Crystals of the CsCl type: Fermi velocity and density of states near the Fermi level

Calculations with LDA, run in Elk, provide the Fermi velocity and density of states near the Fermi level of the 9 crystals of the CsCl type in the table below. Before these calculations, the crystal structures were relaxed with PBE. Unlike the other columns, the mean atomic mass comes from the formula alone, not from the calculations.

```
crystal,mean Fermi velocity (×10⁵ m/s),DOS within 0.2 eV of the Fermi level (states/eV per atom),mean atomic mass (u)
BaCd,5.96,0.75,124.87
SrCd,5.60,0.72,100.02
LaMg,3.48,1.07,81.61
CaCd,6.75,0.68,76.24
MgCd,13.20,0.35,68.36
AlRu,5.43,0.82,64.03
MgZn,13.17,0.33,44.84
NiSi,6.89,0.33,43.39
MgSc,3.03,1.30,34.63
```

When one element moves down its group and the rest stays the same, the density of states near the Fermi level increases each time: MgCd 0.35 states/eV per atom, CaCd 0.68 states/eV per atom, SrCd 0.72 states/eV per atom, BaCd 0.75 states/eV per atom. When we move to crystals whose Fermi velocity is higher, the density of states near the Fermi level mostly becomes lower. The tendency does not hold for MgCd and NiSi. Although MgCd has a higher Fermi velocity (13.20 ×10⁵ m/s against 6.89 ×10⁵ m/s), its density of states near the Fermi level is higher than that of NiSi (0.35 states/eV per atom against 0.33 states/eV per atom).